This table contains calculated values of the volume per atom and density for 18 crystals of space group P6mm. The calculations were made with PBE in VASP. Values of the mean atomic mass derive from the formula rather than from the calculations.

| crystal | volume per atom (Å³) | mean atomic mass (u) | density (g/cm³) |
|---|---|---|---|
| Ti2PtTe2 | 23.9 | 109.20 | 7.6 |
| Ge2BiO2 | 17.0 | 77.25 | 7.5 |
| PdB3 | 9.2 | 34.71 | 6.3 |
| In3GeO2 | 19.9 | 74.85 | 6.2 |
| KNd2Sb3 | 32.1 | 115.48 | 6.0 |
| HfNbSe4 | 27.6 | 97.88 | 5.9 |
| SnSe2 | 26.3 | 92.22 | 5.8 |
| GaSnP | 21.4 | 73.14 | 5.7 |
| TmI4 | 46.7 | 135.31 | 4.8 |
| B2SbP3 | 15.4 | 39.38 | 4.3 |
| ZnBe4Te | 15.5 | 38.17 | 4.1 |
| Sc2GeSe | 25.7 | 60.38 | 3.9 |
| Si6As | 17.6 | 34.78 | 3.3 |
| C | 7.9 | 12.01 | 2.5 |
| MgSi3N2 | 16.6 | 22.76 | 2.3 |
| KGeO | 31.9 | 42.58 | 2.2 |
| K2H5 | 29.2 | 11.89 | 0.7 |
| LiH5 | 6.4 | 2.00 | 0.5 |

Crystals with a higher mean atomic mass tend to have a larger volume per atom as well. An exception is Ge2BiO2: its mean atomic mass is higher than that of K2H5 (77.25 u against 11.89 u), yet its volume per atom is smaller (17.0 Å³ against 29.2 Å³). TmI4 has the largest volume per atom of the table, 46.7 Å³, and LiH5 the smallest, 6.4 Å³.

It should be kept in mind that volumes calculated with PBE are usually slightly above measured values. The densities are therefore slightly too low.